For 6 point defects in crystals that contain tungsten, we calculated the defect formation energy, maximum gap near the Fermi level and maximum shift of a host atom with PBE in Quantum ESPRESSO 7.5, and the results are collected in the table below.

| crystal | crystal structure | defect | defect formation energy (eV) | max. gap near the Fermi level (eV) | max. shift of a host atom (Å) |
|---|---|---|---|---|---|
| BaWO4 | I4_1/a | O interstitial, cell of 25 atoms | 1.21 | 3.7 | 0.86 |
| Li2TiWO6 | R3 | Li-on-Ti antisite, cell of 40 atoms | 9.66 | 2.3 | 0.17 |
| Ba2MgWO6 | Fm-3m | H interstitial, cell of 31 atoms | 1.68 | 2.7 | 0.17 |
| WS2 | – | S-on-W antisite, sheet, cell of 36 atoms | 7.23 | 0.5 | 0.11 |
| W2MoS6 | – | S vacancy (next to 2 Mo and 1 W), sheet, cell of 26 atoms | 2.78 | 0.9 | 0.07 |
| WO3 | ReO3 type | H interstitial, cell of 33 atoms | 2.45 | 0.3 | 0.01 |

Crystals with a larger maximum gap near the Fermi level tend to have a larger maximum shift of a host atom as well. For the S vacancy in W2MoS6 and the S-on-W antisite in WS2, the trend does not hold: the maximum gap near the Fermi level is 0.9 eV for the S vacancy in W2MoS6 and 0.5 eV for the S-on-W antisite in WS2, whereas the maximum shift of a host atom is 0.07 Å and 0.11 Å, respectively, so the maximum shift of a host atom of the S vacancy in W2MoS6 is smaller. At 0.86 Å, the maximum shift of a host atom of the O interstitial in BaWO4 is the largest in the table. That of the H interstitial in WO3, 0.01 Å, is the smallest. For the neutral defects studied, energies are given relative to the pure elements, with which atoms are exchanged.